Table of refractive index, birefringence and effective electron mass for crystals of space group R-3m that contain oxygen

For 9 crystals of space group R-3m that contain oxygen, we calculated the refractive index, birefringence and effective electron mass with PBEsol, using the unnamed code. The results are collected in the table below. Unlike the calculated values, the mean atomic mass comes from the formula rather than from the calculations.

```
crystal     long-wavelength refractive index  birefringence, extraordinary less ordinary index  mean atomic mass (u)  electron mass (mₑ)
Ca2AuBrO2                               2.11                                             -0.06                  64.8               0.525
Mg3ZnSi2O8                              1.83                                             -0.03                  23.0               0.356
AlCuO2                                  2.40                                             -0.36                  30.6               0.688
Sr3Ta2O8                                1.90                                              0.04                  57.9               0.423
Ca3Ta2O8                                1.92                                              0.04                  46.9               0.449
Ba3Ta2O8                                1.94                                              0.04                  69.4               0.422
Sr3V2O8                                 1.98                                              0.01                  37.9               1.985
MgZnO2                                  2.04                                             -0.04                  30.4               0.278
AlGaCu2O4                               2.43                                             -0.33                  36.0               0.546
```

The birefringence and the refractive index largely run against each other here: a higher birefringence usually comes with a lower refractive index. One departure concerns Ba3Ta2O8 and Mg3ZnSi2O8. With 0.04, Ba3Ta2O8 has a higher birefringence than Mg3ZnSi2O8 with -0.03, but its refractive index is higher: 1.94 compared with 1.83. AlGaCu2O4 has the highest refractive index in the table, at 2.43, and Mg3ZnSi2O8 has the lowest refractive index, at 1.83. Averaged over the 3 crystals that contain tantalum, the refractive index is 1.92. For the remaining crystals it is 2.13. For Ca3Ta2O8 1.92, Sr3Ta2O8 1.90, Ba3Ta2O8 1.94, which differ only in one element taken further down the same group, the refractive index follows no single direction.